Calculated formation energy, Debye temperature and shear modulus of crystals of space group F-43m

All values in the table are calculated. They cover the formation energy, Debye temperature and shear modulus of 8 crystals of space group F-43m and come from LDA runs in CP2K 2026.2.

| crystal | formation energy (eV/atom) | elastic Debye temperature (K) | shear modulus (GPa) |
|---|---|---|---|
| SiGeO4 | −2.35 | 527.7 | 42.96 |
| TiSiO4 | −3.07 | 450.2 | 25.41 |
| ZrSiO4 | −3.18 | 354.1 | 19.64 |
| SnSiO4 | −2.11 | 369.7 | 25.28 |
| CsRbAgSbCl6 | −1.46 | 199.1 | 12.77 |
| SiCO4 | −1.87 | 785.7 | 67.48 |
| RbKAlAgF6 | −2.96 | 278.9 | 17.66 |
| ZnIn4CdO8 | −1.68 | 385.8 | 51.13 |

Of these crystals, CsRbAgSbCl6 has the highest formation energy, at −1.46 eV/atom, whilst ZrSiO4 has the lowest formation energy, at −3.18 eV/atom. Across these crystals, the formation energy shows no clear trend with the shear modulus. Although their shear moduli are close, at 25.41 GPa for TiSiO4 and 25.28 GPa for SnSiO4, the formation energies differ clearly: −3.07 eV/atom against −2.11 eV/atom.